We calculated the density of states near the Fermi level and maximum atomic spin moment of 6 crystals of space group Cmmm with LDA in GPAW, and the table summarizes the results. Structural relaxation was done beforehand with PBEsol. The mean atomic mass is included for reference. It is fixed by the formula, not computed.

| crystal | mean atomic mass (u) | DOS within 0.2 eV of the Fermi level (states/eV per atom) | max. spin moment of an atom (μB) |
|---|---|---|---|
| MnNi5 | 58.1 | 1.36 | 2.79 |
| MnPd5 | 97.8 | 1.25 | 3.61 |
| MnPt5 | 171.7 | 1.13 | 3.45 |
| MnFe2Ni5 | 57.5 | 1.08 | 2.53 |
| Mn2AlB2 | 31.7 | 0.69 | 0.00 |
| HfVSe4 | 90.9 | 0.67 | 1.15 |

The maximum atomic spin moment ranges from 0.00 μB for Mn2AlB2 to 3.61 μB for MnPd5. Crystals with a higher density of states near the Fermi level mostly have a larger maximum atomic spin moment as well, though this is a tendency and not a strict rule.

MnNi5 and MnPd5 go against this trend. MnNi5 has the higher density of states near the Fermi level of the two (1.36 states/eV per atom against 1.25 states/eV per atom), yet its maximum atomic spin moment (2.79 μB) is smaller than that of MnPd5 (3.61 μB). Take the series MnNi5 2.79 μB, MnPd5 3.61 μB, MnPt5 3.45 μB. Only one element is exchanged, going down its group, yet the maximum atomic spin moment goes up at some steps and down at others.